**Crystals that contain aluminium, with elastic constant C11, shear modulus and density**

Each of the 7 crystals that contain aluminium in this table has its elastic constant C11, shear modulus and density given, calculated with SevenNet-l3i5 in SevenNet.

| crystal | structure | C11 (GPa) | shear modulus (GPa) | density (g/cm³) |
|---|---|---|---|---|
| AlN | rock salt | 390.49 | 176.1 | 4.1 |
| LuScAlBiO6 | R3 | 269.47 | 65.0 | 7.4 |
| TiAl2PbO6 | P-3m1 | 171.20 | 51.0 | 5.8 |
| Al8NiCuW2 | P4/mmm | 146.39 | 49.7 | 5.5 |
| AlGa4As4N | I-4m2 | 101.69 | 27.4 | 4.9 |
| Al2Ga4As3N3 | P3m1 | 97.52 | 26.9 | 4.9 |
| GaAlSb2 | P4/mmm | 85.66 | 20.6 | 5.9 |

The elastic constant C11 ranges from 85.66 GPa for GaAlSb2 up to 390.49 GPa for AlN. Here the shear modulus and the elastic constant C11 give the same order for every crystal in the table.